The table below lists the maximum shift of a host atom, gap between filled and empty levels, defect formation energy and outward shift of the neighbours of 9 point defects in crystals that contain tin, calculated with PBE+D3(BJ) in CP2K.

\begin{tabular}{lrrrrrr}
\hline
crystal & crystal structure & defect & max. shift of a host atom (Å) & gap between filled and empty levels (eV) & defect formation energy (eV) & mean outward shift of neighbours (Å) \\
\hline
Si3SnC4 & P-43m & Si vacancy, cell of 31 atoms & 0.262 & 0.15 & 7.34 & 0.19 \\
Si2GeSnO8 & Cmmm & O vacancy (next to 1 Ge and 2 Si), cell of 23 atoms & 0.760 & 2.69 & 4.13 & -0.16 \\
GeSnO4 & Cmmm & O vacancy (next to 1 Ge and 2 Sn), cell of 23 atoms & 0.208 & 1.34 & 3.47 & -0.10 \\
RbKSn2O3 & R-3m & Rb vacancy, +1\% biaxial strain in the (0001) plane, cell of 27 atoms & 0.149 & 0.00 & 2.90 & 0.15 \\
Sn2Se3S & P3m1 & Se vacancy (site 2 of 3), cell of 23 atoms & 0.585 & 0.04 & 1.25 & 0.03 \\
GeSn2Se6 & C2/m & Se vacancy (next to 1 Ge and 2 Sn), cell of 26 atoms & 0.327 & 0.00 & 0.97 & 0.22 \\
SnSeS & Imma & Sn-on-Se antisite, cell of 24 atoms & 0.490 & 0.00 & 0.75 & 0.02 \\
Sn4Se3S5 & Cm & S-on-Se antisite (site 2 of 2), cell of 24 atoms & 0.026 & 0.54 & -0.24 & -0.01 \\
Si5SnC6 & P3m1 & Si-on-Sn antisite, cell of 48 atoms & 0.242 & 1.28 & -3.79 & -0.20 \\
\hline
\end{tabular}

The mean gap between filled and empty levels was 1.37 eV among the 3 crystals that contain silicon and 0.32 eV among the rest. In most cases, the crystals with the larger outward shift of the neighbours showed the smaller gap between filled and empty levels. Comparing the Si vacancy in Si3SnC4 with the Sn-on-Se antisite in SnSeS gave an exception. The Si vacancy in Si3SnC4 had a larger outward shift of the neighbours, 0.19 Å against 0.02 Å, and still a gap between filled and empty levels that was larger, 0.15 eV against 0.00 eV. The defects were neutral, and their energies are for atoms exchanged with the pure elements.